# Computed mean nearest-neighbour distance, formation energy and density of crystals that contain chlorine

We calculate the mean nearest-neighbour distance, formation energy and density of 8 crystals that contain chlorine with PBE+D4, using CP2K, and collect the results below. The formula alone sets the mean atomic mass, so this column is not a calculated result.

| crystal | structure | mean nearest-neighbour distance (Å) | formation energy (eV/atom) | mean atomic mass (u) | density (g/cm³) |
|---|---|---|---|---|---|
| BaCl2 | P-62m | 3.171 | -2.783 | 69 | 3.86 |
| KCl | CsCl type | 3.284 | -2.051 | 37 | 2.27 |
| Cs2Rb2BrCl3 | P4mm | 3.536 | -2.032 | 78 | 3.67 |
| Sr2NCl | R-3m | 2.744 | -1.540 | 56 | 4.05 |
| Ca4Cd4As3PCl4 | P-6m2 | 2.677 | -1.097 | 63 | 3.71 |
| CuBiCl4 | C2/m | 2.619 | -0.790 | 69 | 4.50 |
| AgCl | rock salt | 2.771 | -0.534 | 72 | 5.59 |
| Cd2PCl | P3m1 | 2.560 | -0.357 | 73 | 4.28 |

At 3.536 Å, the mean nearest-neighbour distance of Cs2Rb2BrCl3 is the largest in the set. Cd2PCl has the smallest, 2.560 Å. A larger mean nearest-neighbour distance usually goes with a lower formation energy in this set. The trend fails for Cs2Rb2BrCl3 against BaCl2: Cs2Rb2BrCl3 leads in mean nearest-neighbour distance (3.536 Å against 3.171 Å), but its formation energy is higher (-2.032 eV/atom against -2.783 eV/atom).